### Calculated Young's modulus and Poisson's ratio for crystals that contain nickel

The table below gives Young's modulus and Poisson's ratio for 9 crystals that contain nickel, all calculated with PET-OMat-S using UPET.

```
crystal              Young's modulus (GPa)  Poisson's ratio
Mn2CoNi (Pmmm)                         285           0.2250
In2NiCu4Ag (Pm)                         80           0.3784
FeCo2NiB2 (Fmm2)                       272           0.3151
AlCoNiIr (F-43m)                       149           0.3758
NiPd2Rh (Pmm2)                         175           0.3344
Ti3NiSi8 (Pm-3m)                        80           0.3714
HfNiRu2Si4 (Pm)                        161           0.3322
Ni6MoSn (P2_1/m)                       189           0.3339
Ni5Ru3Si2Ge2 (P3m1)                    148           0.3790
```

- Poisson's ratio ranges from 0.2250 for Mn2CoNi up to 0.3790 for Ni5Ru3Si2Ge2.
- As a rule, the higher the Poisson's ratio, the lower the Young's modulus, although the trend is not strict.
- One case against the trend: for Ni5Ru3Si2Ge2 the Poisson's ratio is 0.3790 and the Young's modulus is 148 GPa, for Ti3NiSi8 the Poisson's ratio is 0.3714 and the Young's modulus is 80 GPa. The higher Poisson's ratio here comes with the higher Young's modulus.
- Of the entries, 3 contain cobalt. Their mean Poisson's ratio is 0.3053, while the other crystals come to 0.3549.

I can't tell from these calculations whether all of the crystals can be made. Some of them have so far only been described on paper.